## Results for crystals that contain aluminium: densities of states near the Fermi level

We calculated the densities of states near the Fermi level of 6 crystals that contain aluminium with r2SCAN, using VASP 6.6.1, and collected the results in this table. For the structures, we relied on a prior relaxation with PBE. The mean atomic mass column comes straight from the chemical formula, not from the calculations.

```
crystal      structure  mean atomic mass (u)  DOS within 0.2 eV of the Fermi level (states/eV per atom)
AlW               R-3m                   105                                                        0.5
AlNiIrRu           R3m                    95                                                        1.1
AlInSbN             Cm                    69                                                        0.3
Al3Ga2As3N2        R3m                    47                                                        0.1
Al3SbN2           P3m1                    38                                                        0.2
SrAl2SnO6       P4/mmm                    36                                                        0.2
```

Crystals with a higher mean atomic mass tend to have a higher density of states near the Fermi level as well. Compare Al3Ga2As3N2 with SrAl2SnO6. Although the mean atomic mass of Al3Ga2As3N2 is higher (47 u against 36 u), its density of states near the Fermi level is lower, at 0.1 states/eV per atom against 0.2 states/eV per atom.